### Results for crystals that contain magnesium: effective electron mass, Young's modulus and elastic constant C13

The table that follows gives calculated values of effective electron mass, Young's modulus and elastic constant C13 for 12 crystals that contain magnesium. All calculations were run in the unnamed code with r2SCAN.

| crystal | structure | electron mass (mₑ) | Young's modulus (GPa) | C13 (GPa) |
|---|---|---|---|---|
| MgCdHgSe3 | P3m1 | 0.08 | 41.7 | 35 |
| Mg2TeSe | R3m | 0.22 | 41.5 | 28 |
| Mg6Se5S | R3 | 0.23 | 48.0 | 36 |
| Mg3TeS2 | P3m1 | 0.26 | 48.2 | 31 |
| MgS | wurtzite | 0.28 | 56.3 | 43 |
| Mg2ZnCdO4 | P3m1 | 0.29 | 100.5 | 94 |
| MgSnO3 | R-3 | 0.32 | 216.0 | 85 |
| MgAlInO4 | R3m | 0.33 | 193.7 | 120 |
| Mg3P2 | P-3m1 | 0.34 | 78.9 | 31 |
| MgHfO3 | P4/mbm | 0.35 | 144.6 | 88 |
| Mg5ZnSe6 | P4/mmm | 0.37 | 112.8 | 40 |
| MgSiN2 | I-42d | 0.42 | 269.6 | 161 |

At the upper end of the effective electron mass values stands MgSiN2 with 0.42 mₑ. The lower end is held by MgCdHgSe3, with 0.08 mₑ. Crystals with a higher Young's modulus tend to have a larger effective electron mass as well.

The tendency is not without exceptions. Thus MgSnO3 has a higher Young's modulus than Mg5ZnSe6 (216.0 GPa against 112.8 GPa), yet its effective electron mass is smaller: 0.32 mₑ compared with 0.37 mₑ. Despite an almost equal Young's modulus, 41.7 GPa for MgCdHgSe3 and 41.5 GPa for Mg2TeSe, the two crystals show a distinctly different effective electron mass: 0.08 mₑ and 0.22 mₑ, respectively.